For this exercise we calculated the band gap and net spin moment per atom of 11 crystals of space group R3 that contain oxygen with SCAN, using VASP, and collected the results in the table. The crystal structures had been relaxed with PBEsol before these calculations. The mean atomic mass is included for comparison. It is taken from the formula and does not depend on the calculations.

```
crystal     band gap (eV)  mean atomic mass (u)  net moment per atom (μB)
CrCuSn2O6           0.000                 44.90                     0.308
BaFe2SnO6           1.337                 46.37                     0.001
FeRuBiSbO6          0.000                 58.36                     0.401
FeRuBi2O6           0.000                 67.09                     0.492
LaFeBi2O6           1.839                 70.87                     0.500
Fe2RuBiO6           0.000                 51.77                     0.100
ScTiAl2O6           0.000                 24.28                     0.100
LaFeSb2O6           1.401                 53.43                     0.500
VAl6GaO12           1.157                 23.73                     0.100
AlFe2BiO6           1.268                 44.36                     0.000
BaZrFe2O6           1.624                 43.62                     0.002
```

We looked for a link between the mean atomic mass and the band gap in this table and found none that is clear. Compare CrCuSn2O6 and AlFe2BiO6. The mean atomic mass hardly differs (44.90 u against 44.36 u), while the band gap differs clearly (0.000 eV against 1.268 eV).